**Calculated formation energy, volume per atom, density and lattice parameter c for crystals of space group I4/mcm that contain oxygen**

The table lists 12 crystals of space group I4/mcm that contain oxygen with their formation energy, volume per atom, density and lattice parameter c, calculated with SevenNet-0+D3(BJ) in SevenNet.

```
crystal	formation energy (eV/atom)	volume per atom (Å³)	density (g/cm³)	c (Å)
LaLuO3	-3.57	14.3	8.4	8.409
SrZrO3	-3.35	14.1	5.3	8.418
SrHfO3	-3.52	13.7	7.6	8.301
SrSnO3	-2.39	13.5	6.3	8.309
LaScO3	-3.62	13.1	5.9	8.159
SrTiO3	-3.28	12.0	5.1	7.860
LaAlO3	-3.46	10.9	6.5	7.616
AlBiO3	-2.21	10.7	8.8	7.620
AlInO3	-2.22	10.2	6.2	7.164
YAlO3	-3.42	10.1	5.4	7.461
LuAlO3	-3.42	9.8	8.5	7.350
ScAlO3	-3.22	9.5	4.2	7.200
```

The lattice parameter c ranges from 7.164 Å for AlInO3 to 8.418 Å for SrZrO3. The lattice parameter c and the volume per atom tend to rise together: a larger lattice parameter c usually means a larger volume per atom. For LuAlO3 and AlInO3, the lattice parameter c is 7.350 Å and 7.164 Å, and the volume per atom is 9.8 Å³ and 10.2 Å³. Here the crystal with the larger lattice parameter c has the smaller volume per atom, against the tendency. Of the crystals listed, 6 contain aluminium. Their mean lattice parameter c is 7.402 Å, compared with 8.243 Å for the others. Along ScAlO3 7.200 Å, YAlO3 7.461 Å, LaAlO3 7.616 Å, where one element is replaced by the next in its group, the lattice parameter c grows step by step.